# Crystals of space group P3m1: elastic constant C44, volume per atom and longitudinal speed of sound

For 17 crystals of space group P3m1, the table gives elastic constant C44, volume per atom and longitudinal speed of sound as calculated with PET-MAD-S 1.6+D3(BJ) in UPET 0.3.1. The mean atomic mass needs no calculation of the crystal, since the formula fixes it.

```
crystal    C44 (GPa)  mean atomic mass (u)  volume per atom (Å³)  longitudinal speed of sound (km/s)
GeC              130                  42.3                11.805                                 8.0
ScGaInN3         102                  45.3                10.922                                 7.3
GaBPN             76                  31.4                11.643                                 8.4
Al2BP2N           59                  23.5                13.890                                 8.8
BaCd2SeC          37                  90.6                23.353                                 4.0
Ga6As5P           35                  68.7                22.023                                 4.9
AlTlAsP           23                  84.3                24.817                                 4.3
Zn2TeS            23                  72.6                23.533                                 4.4
BeCdSeS           22                  58.1                20.622                                 4.6
In6As5P           22                  91.2                27.537                                 4.2
Ga3InSb4          22                 101.4                29.902                                 3.9
Zn3CdSeS3         21                  60.5                21.365                                 4.7
CsRbTiF6          17                  42.2                16.872                                 3.6
AlCuTe2           16                  86.4                27.068                                 3.9
Cd6SeS5           12                  76.1                25.495                                 4.0
Hg3SeS2           10                 124.1                26.846                                 3.0
Cd2TeSe            5                 107.8                31.436                                 3.1
```

Of the crystals in the table, Al2BP2N has the highest longitudinal speed of sound, 8.8 km/s, and Hg3SeS2 the lowest longitudinal speed of sound, 3.0 km/s. Crystals with a higher elastic constant C44 mostly have a higher longitudinal speed of sound as well, though not without exceptions. BaCd2SeC runs against this: its elastic constant C44 is higher than that of Zn3CdSeS3 (37 GPa against 21 GPa), yet its longitudinal speed of sound, 4.0 km/s, is lower than the 4.7 km/s of Zn3CdSeS3. A mean longitudinal speed of sound of 8.2 km/s belongs to the 3 crystals that contain nitrogen. For the remaining crystals it is 4.3 km/s. Caution: some of these crystals exist only on paper, and calculations like these cannot tell whether all of them can be made.